## Point defects in crystals that contain oxygen: outward shift of the neighbours and maximum shift of a host atom

Using the unnamed code with r2SCAN+D4, the outward shift of the neighbours and maximum shift of a host atom were calculated for 11 point defects in crystals that contain oxygen, and the results are collected in the table below.

| crystal | crystal structure | defect | mean outward shift of neighbours (Å) | max. shift of a host atom (Å) |
|---|---|---|---|---|
| Ag2O | Pn-3m | Ag vacancy, cell of 23 atoms | -0.3 | 0.316 |
| In4AsPO10 | P1 | O vacancy (site 6 of 10), cell of 31 atoms | -0.1 | 0.385 |
| Ba2BiSbCl2O4 | Amm2 | Cl vacancy (21-fold site), cell of 29 atoms | 0.0 | 0.043 |
| MgZn3Cd2O6 | Cm | Cd vacancy (site 1 of 2), cell of 35 atoms | 0.0 | 0.156 |
| AgCNO | Cmcm | C-on-N antisite, cell of 32 atoms | 0.0 | 0.242 |
| ThSiO4 | I4_1/amd | Th vacancy, cell of 35 atoms | 0.1 | 0.118 |
| LiHO | P4/nmm | Li vacancy, cell of 47 atoms | 0.2 | 0.338 |
| LaAgO2 | P6_3/mmc | Ag vacancy, cell of 31 atoms | 0.2 | 0.166 |
| ZnO | zinc blende | Zn vacancy, cell of 31 atoms | 0.2 | 0.171 |
| MgIn2O4 | spinel | Mg vacancy, cell of 27 atoms | 0.2 | 0.178 |
| Ba6NO3F2 | C2/m | Ba vacancy (site 2 of 2), cell of 35 atoms | 0.3 | 0.395 |

Of the crystals in the table, the Ba vacancy in Ba6NO3F2 has the largest maximum shift of a host atom, at 0.395 Å, and the Cl vacancy in Ba2BiSbCl2O4 has the smallest maximum shift of a host atom, at 0.043 Å. The outward shift of the neighbours and the maximum shift of a host atom do not seem to be related in any clear way for these crystals.